### Table of density, maximum zone-centre phonon frequency without LO shift, elastic constant C33 and mean nearest-neighbour distance for crystals that contain iridium

This table gives density, maximum zone-centre phonon frequency without LO shift, elastic constant C33 and mean nearest-neighbour distance for 10 crystals that contain iridium. None of these values are measured. They come from MACE-MPA-0 calculations carried out in MACE 0.3.16.

| crystal | structure | density (g/cm³) | max. phonon at Γ, no LO shift (cm⁻¹) | C33 (GPa) | mean nearest-neighbour distance (Å) |
|---|---|---|---|---|---|
| Al9CuAgIr | P4mm | 5.512 | 316.7 | 151.38 | 2.7163 |
| Al9AgIrRu | P4mm | 5.974 | 325.6 | 176.12 | 2.6764 |
| V7Ir | I4/mmm | 8.449 | 255.9 | 324.25 | 2.5706 |
| IrRuO4 | P-42_1m | 8.962 | 625.7 | 450.45 | 1.9773 |
| Zr2AuIrSn2 | R3m | 9.980 | 178.8 | 185.29 | 2.7341 |
| Cu2AgIr | P4/mmm | 12.660 | 219.5 | 251.66 | 2.6402 |
| Pd2PtIrGe2 | P4/nmm | 12.758 | 264.0 | 233.46 | 2.4478 |
| Al2PtIr | P4/mmm | 12.878 | 352.0 | 330.94 | 2.6385 |
| PdIrGe | P6_3/mmc | 14.019 | 238.6 | 349.64 | 2.5723 |
| Mn2Pt3Ir3B2 | P4mm | 15.319 | 733.7 | 387.19 | 2.2162 |

Looking at the elastic constant C33 column, the largest value is 450.45 GPa for IrRuO4 and the smallest is 151.38 GPa for Al9CuAgIr. The mean nearest-neighbour distance and the elastic constant C33 tend to move in opposite directions here: a larger mean nearest-neighbour distance usually comes with a lower elastic constant C33. Al2PtIr and Pd2PtIrGe2 go against this trend. Al2PtIr has the larger mean nearest-neighbour distance of the two (2.6385 Å against 2.4478 Å), yet its elastic constant C33 (330.94 GPa) is higher than that of Pd2PtIrGe2 (233.46 GPa). Of the crystals in the table, 3 contain silver. Their mean elastic constant C33 is 193.05 GPa, while the others average 323.03 GPa.